Formation energy, band gap and effective hole mass of crystals that contain tin

I run PBEsol calculations in GPAW for 6 crystals that contain tin, and the table shows the resulting formation energy, band gap and effective hole mass. The mean atomic mass is taken from the formula, not from the calculations.

| crystal | structure | mean atomic mass (u) | formation energy (eV/atom) | band gap (eV) | hole mass (mₑ) |
|---|---|---|---|---|---|
| Ca2GeSn3O6 | Cm | 50 | -1.7861 | 1.546 | 2.3 |
| Zr3SnC4 | P-43m | 55 | 0.0897 | 0.327 | 0.9 |
| HfSiSnO6 | P1 | 47 | -2.4729 | 3.215 | 3.8 |
| Ti4PdPt3SiSn3 | R3m | 106 | -0.8111 | 0.760 | 0.8 |
| Cd4SnS6 | Cc | 69 | -0.5158 | 1.065 | 0.5 |
| SiSnS3 | R3c | 49 | -0.3850 | 0.762 | 0.3 |

Zr3SnC4 has the smallest band gap, 0.327 eV, and HfSiSnO6 the largest, 3.215 eV. Crystals with a larger band gap mostly have a lower formation energy, though not without exception. Against this tendency, Cd4SnS6 has a larger band gap than Ti4PdPt3SiSn3 (1.065 eV against 0.760 eV) and yet a higher formation energy (-0.5158 eV/atom against -0.8111 eV/atom). With PBEsol, calculated band gaps are usually below the measured ones.